### Band gap and density across a set of crystals that contain oxygen

Each row of the table is one of 11 crystals that contain oxygen, and the columns give the band gap and density. These numbers were not measured but calculated, with revPBE in VASP 6.6.1. As a rule, revPBE gives slightly larger volumes than measurement does, which makes the densities slightly too low.

```json
[
  {"crystal": "BaSb2O6", "structure": "P-31m", "band gap (eV)": 2.8, "density (g/cm³)": 5.24},
  {"crystal": "BaNbSbO6", "structure": "P312", "band gap (eV)": 2.4, "density (g/cm³)": 4.95},
  {"crystal": "Sr2ZrGeO6", "structure": "Fm-3m", "band gap (eV)": 3.9, "density (g/cm³)": 5.53},
  {"crystal": "MgNb2Pb3O9", "structure": "P-3m1", "band gap (eV)": 2.7, "density (g/cm³)": 7.80},
  {"crystal": "Sr2TiGeO6", "structure": "Fm-3m", "band gap (eV)": 2.7, "density (g/cm³)": 5.40},
  {"crystal": "AgNbO3", "structure": "cubic perovskite", "band gap (eV)": 1.4, "density (g/cm³)": 6.40},
  {"crystal": "HfO2", "structure": "P2_1/c", "band gap (eV)": 4.1, "density (g/cm³)": 9.82},
  {"crystal": "Ba2NbInO6", "structure": "P4/mmm", "band gap (eV)": 0.3, "density (g/cm³)": 6.25},
  {"crystal": "YScGa2O6", "structure": "R3", "band gap (eV)": 3.3, "density (g/cm³)": 5.16},
  {"crystal": "SiGeSn2O8", "structure": "P-1", "band gap (eV)": 1.1, "density (g/cm³)": 5.96},
  {"crystal": "KYHf2O6", "structure": "Amm2", "band gap (eV)": 4.1, "density (g/cm³)": 6.75}
]
```

The crystal with the highest density is HfO2 (9.82 g/cm³), and the one with the lowest density is BaNbSbO6 (4.95 g/cm³). It is natural to ask whether the band gap and the density are linked. For the crystals in this table, there is no clear sign that they are.